Band gap and lattice parameter a of crystals of space group Pmm2

This section reports calculated values of the band gap and lattice parameter a for 6 crystals of space group Pmm2. All calculations were carried out in GPAW at the revPBE level.

| crystal | band gap (eV) | a (Å) |
|---|---|---|
| VWC2 | 0.0 | 2.79 |
| AlBiAsP | 0.0 | 4.12 |
| Al4SbAs3 | 0.9 | 4.16 |
| ScAlAsP | 0.9 | 4.05 |
| ZnCdSeS | 0.9 | 4.11 |
| Al4As3P | 1.4 | 4.04 |

The lattice parameter a ranges from 2.79 Å for VWC2 to 4.16 Å for Al4SbAs3. The band gap and the lattice parameter a do not appear to be related in any systematic way for these crystals.